What you see in the table are the density and volume per atom of 13 crystals of space group I-4m2, calculated with PBEsol using the unnamed code.

| crystal | density (g/cm³) | volume per atom (Å³) |
|---|---|---|
| LiMgBN2 | 1.8 | 12.63 |
| BeS | 2.4 | 14.15 |
| GaP | 4.2 | 20.11 |
| Ga8Sb3P5 | 4.9 | 23.06 |
| SiGe5 | 4.9 | 22.30 |
| Ga8Sb5P3 | 5.2 | 25.16 |
| BAs | 5.2 | 13.63 |
| GaAs | 5.3 | 22.59 |
| GaIn2As3 | 5.5 | 26.28 |
| InAs | 5.7 | 27.65 |
| GeSb2Te4 | 6.4 | 30.72 |
| GaSb | 7.0 | 22.86 |
| HgTe | 10.2 | 26.61 |

Roughly speaking, the crystals that have the higher density are also the ones with the larger volume per atom, though there are exceptions. One pair that breaks the pattern is GaSb and GaIn2As3. The density of GaSb is 7.0 g/cm³ and that of GaIn2As3 is 5.5 g/cm³, yet the volume per atom of GaSb, 22.86 Å³, is smaller than the 26.28 Å³ of GaIn2As3. To get the density, take the mean atomic mass in u, divide by the volume per atom in Å³, and multiply by 1.6605. The answer is in g/cm³. Of all the crystals here, HgTe has the highest density, at 10.2 g/cm³, and LiMgBN2 has the lowest, at 1.8 g/cm³.